Calculated density, transverse speed of sound, longitudinal speed of sound and Young's modulus of crystals of space group Pm

For each of the 11 crystals of space group Pm below, the density, transverse speed of sound, longitudinal speed of sound and Young's modulus were calculated with SevenNet-l3i5, using SevenNet 0.13.0.

| crystal | density (g/cm³) | transverse speed of sound (km/s) | longitudinal speed of sound (km/s) | Young's modulus (GPa) |
|---|---|---|---|---|
| NbSi2Ge4Pb | 6.177 | 1.7 | 3.7 | 50.7 |
| Al5GaSb5As | 4.219 | 2.1 | 4.1 | 47.8 |
| CoNiPt2Ge4 | 10.991 | 1.8 | 4.2 | 96.8 |
| Ta3Al3N8 | 6.422 | 2.5 | 5.0 | 110.3 |
| Zr4PdPt3Si4 | 9.721 | 2.5 | 5.1 | 159.3 |
| NiPd2IrSi4 | 8.373 | 2.2 | 5.1 | 115.0 |
| Co5Pd3 | 9.925 | 2.3 | 5.2 | 146.4 |
| NiPd3Ru2Si3 | 8.938 | 2.4 | 5.6 | 137.8 |
| CoNi3Si3Ge | 6.564 | 2.6 | 5.9 | 119.9 |
| Si2Ge3SnN8 | 4.754 | 3.8 | 7.0 | 177.2 |
| Mg2Sc2AlGaO8 | 3.803 | 4.2 | 8.0 | 174.3 |

The longitudinal speed of sound and the Young's modulus tend to go up and down together across the table. Zr4PdPt3Si4 does not follow this pattern: its Young's modulus is higher than that of CoNi3Si3Ge (159.3 GPa against 119.9 GPa), yet its longitudinal speed of sound is lower (5.1 km/s against 5.9 km/s).